# Crystals of three elements: formation energy, maximum zone-centre phonon frequency without LO shift and mean nearest-neighbour distance

The 7 crystals of three elements in this table are compared by formation energy, maximum zone-centre phonon frequency without LO shift and mean nearest-neighbour distance. The calculations used SevenNet-0 and were run in SevenNet 0.13.0.

| crystal | formation energy (eV/atom) | max. phonon at Γ, no LO shift (cm⁻¹) | mean nearest-neighbour distance (Å) |
|---|---|---|---|
| AgHgO (half-Heusler) | 0.087 | 96.39 | 2.5476 |
| CuAg5Sn2 (Pm) | -0.002 | 147.16 | 2.9057 |
| GePbSe4 (Cmmm) | 0.014 | 205.29 | 2.5949 |
| Ti2GeO6 (C222) | -2.592 | 971.25 | 1.7829 |
| Si3PbC4 (R3m) | 0.878 | 965.21 | 1.8177 |
| YGa2N3 (Immm) | -0.603 | 536.78 | 2.1369 |
| La3ScO6 (P3m1) | -3.393 | 610.00 | 2.3148 |

In most of the table, where the mean nearest-neighbour distance is larger, the maximum zone-centre phonon frequency without LO shift is lower. The tendency does not hold for CuAg5Sn2 and AgHgO. The mean nearest-neighbour distance of CuAg5Sn2, 2.9057 Å, is larger than that of AgHgO, 2.5476 Å, but its maximum zone-centre phonon frequency without LO shift, 147.16 cm⁻¹, is higher than the 96.39 cm⁻¹ of AgHgO. No crystal in the table exceeds the mean nearest-neighbour distance of CuAg5Sn2, which is 2.9057 Å, and none falls below that of Ti2GeO6, which is 1.7829 Å.